### Minimum direct gap, formation energy and mean nearest-neighbour distance across a set of crystals that contain silicon

Each row of the table is one of 10 crystals that contain silicon, and the columns give the minimum direct gap, formation energy and mean nearest-neighbour distance. These numbers were not measured but calculated, with PW91 in GPAW.

```
crystal    structure  minimum direct gap (eV)  formation energy (eV/atom)  mean nearest-neighbour distance (Å)
ZnHgSiTe4        I-4                    1.091                       −0.20                               2.6129
Si3Sn          P-4m2                    0.511                        0.12                               2.4539
ZnHgSiSe4        I-4                    1.304                       −0.46                               2.3920
ZnHgSiS4         I-4                    1.979                       −0.58                               2.2430
HfSiC2        P6_3mc                    1.073                       −0.08                               1.9609
SnSiO4          Cmmm                    1.928                       −2.01                               1.8562
SiGeO4          Cmmm                    2.631                       −2.09                               1.8272
HfSiO4         F-43m                    4.787                       −3.03                               1.6907
SnSiO4         F-43m                    2.850                       −1.98                               1.6758
SiGeO4           I-4                    4.592                       −2.17                               1.6655
```

The minimum direct gap spans a range from 0.511 eV for Si3Sn up to 4.787 eV for HfSiO4. These are the smallest and largest values in the table. Comparing any two crystals in the table, the one with the higher formation energy will usually have the smaller minimum direct gap. This is a general pattern rather than a rule without exceptions. We can see an exception when we compare ZnHgSiS4 with SnSiO4 (Cmmm). ZnHgSiS4 has the higher formation energy (−0.58 eV/atom against −2.01 eV/atom), and yet its minimum direct gap of 1.979 eV is larger than the 1.928 eV of SnSiO4 (Cmmm). If we pick out the 5 crystals that contain oxygen, their mean minimum direct gap comes to 3.358 eV. The others have a mean minimum direct gap of 1.192 eV. Consider the series ZnHgSiS4 1.979 eV, ZnHgSiSe4 1.304 eV, ZnHgSiTe4 1.091 eV. Only one element changes here, each time to the next one down the same group, and the minimum direct gap goes down at each step.